**Calculated volume per atom and density for a set of elemental crystals**

The volume per atom and density shown below for 7 elemental crystals were calculated with SG4, with every run done in VASP.

```json
[
  {"crystal": "In", "structure": "Cmcm", "volume per atom (Å³)": 25.6, "density (g/cm³)": 7.5},
  {"crystal": "Au", "structure": "bcc", "volume per atom (Å³)": 16.9, "density (g/cm³)": 19.3},
  {"crystal": "Ag", "structure": "fcc", "volume per atom (Å³)": 16.7, "density (g/cm³)": 10.7},
  {"crystal": "Ti", "structure": "P6/mmm", "volume per atom (Å³)": 16.5, "density (g/cm³)": 4.8},
  {"crystal": "W", "structure": "bcc", "volume per atom (Å³)": 15.7, "density (g/cm³)": 19.4},
  {"crystal": "Pt", "structure": "Cmcm", "volume per atom (Å³)": 15.1, "density (g/cm³)": 21.5},
  {"crystal": "Os", "structure": "hcp", "volume per atom (Å³)": 13.9, "density (g/cm³)": 22.8}
]
```

In this set, a higher density generally comes with a smaller volume per atom, although the relation is not strict. The rule does not hold for every pair. Although Au has the higher density (19.3 g/cm³, compared with 4.8 g/cm³ for Ti), its volume per atom of 16.9 Å³ is larger than the 16.5 Å³ of Ti.

Although Au has the larger volume per atom, it is the denser of the two because its atoms are heavier on average, at 197.0 u against 47.9 u for Ti. Of all the crystals in the table, Os has the highest density (22.8 g/cm³) and Ti has the lowest density (4.8 g/cm³).